**Band gaps of crystals of space group Cm**

The values below are calculated with LDA in Quantum ESPRESSO and cover the band gaps of 8 crystals of space group Cm. The structures come from a prior relaxation with PBE. The mean atomic mass is fixed by the formula and needs no calculation. The results do not reveal which of these crystals can be produced. Several of them remain purely theoretical.

```
crystal       band gap (eV)  mean atomic mass (u)
ScAlIn2O6              2.11                 39.76
Zn3Be3Se2S4            2.61                 42.45
Rb6AlGaO6              2.22                 50.39
Al2GaIn9As12           0.00                 85.67
Zn3BeTe4               1.37                 89.44
TaNbAsP                0.00                 94.94
In3AuSn                0.00                132.03
Cd2Hg2Te3Se            0.00                135.97
```

The mean atomic mass mostly decreases as the band gap increases: a larger band gap usually comes with a lower mean atomic mass. Zn3Be3Se2S4 departs from this trend: its band gap is larger than that of ScAlIn2O6 (2.61 eV against 2.11 eV), yet its mean atomic mass is higher (42.45 u against 39.76 u).